The workflow computed electron affinity, ionisation energy and minimum direct gap for 7 single layers that contain sulfur. It used HSE06 as the method and VASP 6.6.1 as the program. The results are collected in the following table. Before these calculations, the structures had been relaxed with rev-vdW-DF2.

\begin{tabular}{lrrr}
\hline
crystal & electron affinity (eV) & ionisation energy (eV) & minimum direct gap (eV) \\
\hline
HfSnS4 & 6.1 & 7.21 & 1.9 \\
TiS2 & 5.7 & 7.41 & 2.1 \\
Sc2Ge2S5 & 4.8 & 6.29 & 1.5 \\
WS2 & 3.7 & 6.07 & 2.4 \\
GeSnS3 & 3.5 & 6.10 & 2.6 \\
Ge4SeS3 & 3.1 & 4.91 & 1.8 \\
GeS & 3.0 & 5.38 & 2.5 \\
\hline
\end{tabular}

- In this table, a larger electron affinity tends to go with a higher ionisation energy. The tendency has exceptions.
- HfSnS4 and TiS2 are an example of an exception. Although the electron affinity of HfSnS4 is larger, at 6.1 eV against 5.7 eV, its ionisation energy is lower, at 7.21 eV against 7.41 eV.
- Of all crystals in the table, HfSnS4 has the largest electron affinity, with 6.1 eV. GeS has the smallest, with 3.0 eV.